Calculated values only: net spin moments per atom of 9 crystals that contain lutetium, obtained with FLEUR MaX-R8.1 at the PBE level. Unlike the other columns, the mean atomic mass needs no calculation, only the formula.

| crystal | mean atomic mass (u) | net moment per atom (μB) |
|---|---|---|
| PrLuSn6 (P4/mmm) | 128.52 | 0.30 |
| EuLu3Cd2Hg2 (P-4m2) | 162.86 | 0.89 |
| Eu3LuCd2Hg2 (P-4m2) | 157.11 | 2.64 |
| LuMn6Sn6 (P6/mmm) | 93.60 | 0.99 |
| LuNi5 (P6/mmm) | 78.07 | 0.25 |
| EuLuCdHg (I-4m2) | 159.98 | 1.76 |
| LuFePt (Imma) | 141.97 | 0.78 |
| LuCo3P2 (P6/mmm) | 68.95 | 0.05 |
| LaLu2TiO6 (P3m1) | 63.27 | 0.10 |

Of all entries, Eu3LuCd2Hg2 has the largest net spin moment per atom (2.64 μB) and LuCo3P2 the smallest (0.05 μB). Crystals with a higher mean atomic mass mostly have a larger net spin moment per atom as well, though not in every case. EuLu3Cd2Hg2 and Eu3LuCd2Hg2 go against this: EuLu3Cd2Hg2 has the higher mean atomic mass (162.86 u against 157.11 u), yet its net spin moment per atom is smaller, 0.89 μB against 2.64 μB.

Caution: being calculated does not mean a crystal can be made. Some in this list exist only on paper.